The mean nearest-neighbour distance and density of states near the Fermi level of 12 elemental crystals were computed at the r2SCAN level with GPAW 26.7.0. The table below collects the results.

```
crystal  structure  mean nearest-neighbour distance (Å)  DOS within 0.2 eV of the Fermi level (states/eV per atom)
Be        P4_2/mnm                               2.1644                                                      0.086
W            Pm-3n                               2.6031                                                      0.271
Si        I4_1/amd                               2.4838                                                      0.332
Al           I-43d                               2.7648                                                      0.391
In             bcc                               3.2563                                                      0.453
In           Pm-3m                               3.0342                                                      0.516
Hf            Ibam                               2.9956                                                      0.825
Mo             hcp                               2.7407                                                      1.188
Nb             hcp                               2.8592                                                      1.318
Y             R-3m                               3.5555                                                      1.713
Sc             hcp                               3.2345                                                      1.940
La             bcc                               3.6850                                                      2.736
```

A higher density of states near the Fermi level generally went together with a larger mean nearest-neighbour distance. Nb and In (bcc) did not follow this tendency. Nb had the higher density of states near the Fermi level of the two (1.318 states/eV per atom against 0.453 states/eV per atom), but its mean nearest-neighbour distance of 2.8592 Å was smaller than the 3.2563 Å of In (bcc). At 3.6850 Å, La showed the largest mean nearest-neighbour distance of the table. Be showed the smallest mean nearest-neighbour distance, at 2.1644 Å.